## Crystals that contain cadmium: effective hole mass and band gap

Below are 6 crystals that contain cadmium with their effective hole mass and band gap, all computed at the revPBE level using SIESTA. Prior to these calculations, each structure was relaxed using PBE.

```
crystal     structure  hole mass (mₑ)  band gap (eV)
CdPbSeS           R3m           0.528          0.782
CdPbS2            R3m           1.016          1.268
CdPbSe2           R3m           0.776          1.037
CdHgC2O6          R-3           1.786          1.780
MgCd5Se3S3       P3m1           0.341          1.049
CdPbTe2           R3m           0.595          0.992
```

In this set, the band gap is largest for CdHgC2O6 (1.780 eV) and smallest for CdPbSeS (0.782 eV). Looking across the table, effective hole mass and band gap mostly move together, a larger effective hole mass usually meaning a larger band gap. Despite an effective hole mass of 0.595 mₑ, larger than the 0.341 mₑ of MgCd5Se3S3, CdPbTe2 has a band gap of 0.992 eV, which is smaller than the 1.049 eV of MgCd5Se3S3. The series CdPbS2 1.268 eV, CdPbSe2 1.037 eV, CdPbTe2 0.992 eV shows the band gap going down at each step down the group. The 3 crystals that contain selenium have a mean band gap of 0.956 eV, the others 1.347 eV.